Volume per atom and density for a set of crystals that contain carbon

For this report I calculated the volume per atom and density of 17 crystals that contain carbon, using TPSS in VASP, and the results are gathered in the table below. The mean atomic mass in the table is not a calculated result, as it follows directly from the chemical formula.

```
crystal	structure	mean atomic mass (u)	volume per atom (Å³)	density (g/cm³)
MgCO3	R-3c	17	9.5	2.958
SnC3	P-4m2	39	10.5	6.143
HfTi2CN2	P3m1	52	10.5	8.266
Ta2W3C2N3	Pm	98	10.6	15.395
NbAlC2	P4/mmm	36	10.6	5.637
TiTaCN	P-6m2	64	10.8	9.794
MoSi2C3	P3m1	31	11.2	4.643
Hf4CN3	Pm-3m	96	11.8	13.504
NbV3W2C3	R3	72	11.9	10.068
Hf3TaC4	Pm-3m	96	12.1	13.124
GeC	R3m	42	12.4	5.687
ZrHfC2	P4/mmm	73	12.8	9.546
ZrC	rock salt	52	13.1	6.566
ZrSiC2	P3m1	36	13.4	4.438
ScZnInC2	P-4m2	50	15.5	5.329
SrCN2	R-3m	32	17.5	3.026
Si2Ge2SnC	Imm2	55	19.5	4.705
```

- On the whole, crystals with a higher density also have a higher mean atomic mass, although the pattern is not perfect.
- SnC3 and Si2Ge2SnC are a case where the tendency fails, since SnC3 has the higher density (6.143 g/cm³ compared with 4.705 g/cm³) but a mean atomic mass that is lower (39 u compared with 55 u).
- The volume per atom of Si2Ge2SnC is 19.5 Å³, whereas that of SnC3 is 10.5 Å³. This is why Si2Ge2SnC is less dense even though its atoms are heavier, as density is simply the mean atomic mass divided by the volume per atom.
- If the table is split into the 3 crystals that contain tantalum and the remainder, the mean density is 12.771 g/cm³ for the first group and 6.465 g/cm³ for the second.